Lattice parameter a and effective electron mass of crystals of space group Fmm2

Below are lattice parameter a and effective electron mass of 6 crystals of space group Fmm2. None of the values is measured. They were computed in SIESTA with vdW-DF-cx.

```
crystal       a (Å)  electron mass (mₑ)
In2B3N5        6.11                0.48
InB2N3         6.16                0.40
AlB2N3         6.04                0.59
Rb2Hf2Au2PN3   7.01                0.36
Rb2Zr2Au2PN3   7.09                0.31
ScB2N3         5.59                0.49
```

For effective electron mass, AlB2N3 leads with 0.59 mₑ. Rb2Zr2Au2PN3 comes last with 0.31 mₑ. The lattice parameter a and the effective electron mass tend to move in opposite directions. Crystals with a larger lattice parameter a mostly have a smaller effective electron mass. AlB2N3 and ScB2N3 form an exception. AlB2N3 has a larger lattice parameter a (6.04 Å against 5.59 Å). Its effective electron mass is larger all the same (0.59 mₑ against 0.49 mₑ).